Here are 16 crystals of space group Cm, and for each one we've got the band gap and mean nearest-neighbour distance, computed with LDA using CP2K.

| crystal | band gap (eV) | mean nearest-neighbour distance (Å) |
|---|---|---|
| Al3AsP2 | 1.7 | 2.3637 |
| AlGaIn3P5 | 1.0 | 2.4099 |
| Mg3Zn2HgO6 | 0.7 | 1.9745 |
| AlIn3N4 | 0.5 | 2.0088 |
| Al4Ga2Sb3As3 | 0.4 | 2.4856 |
| Si10GeC | 0.3 | 2.1446 |
| Cd4TeSe2S | 0.2 | 2.5891 |
| SiGe2C | 0.0 | 2.0020 |
| Ga3In3Sb5As | 0.0 | 2.5952 |
| In5BiSb4 | 0.0 | 2.8030 |
| Sb2As2Te5Se | 0.0 | 2.7270 |
| Ge7Sn | 0.0 | 2.4426 |
| In2Ag2Si | 0.0 | 2.7502 |
| Cd3Hg2Te4S | 0.0 | 2.6811 |
| ScInTe3 | 0.0 | 2.8409 |
| PbTe3S | 0.0 | 2.8342 |

Band gap and mean nearest-neighbour distance mostly pull in opposite directions in this table. Al4Ga2Sb3As3 and SiGe2C don't follow the trend. The band gap of Al4Ga2Sb3As3 is 0.4 eV, that of SiGe2C 0.0 eV, yet Al4Ga2Sb3As3 has the larger mean nearest-neighbour distance: 2.4856 Å against 2.0020 Å. Of all the crystals listed, ScInTe3 comes out with the largest mean nearest-neighbour distance, 2.8409 Å, while Mg3Zn2HgO6 has the smallest, 1.9745 Å.

One caveat: whether all of these crystals can be made is not something this kind of calculation shows, and some exist only on paper.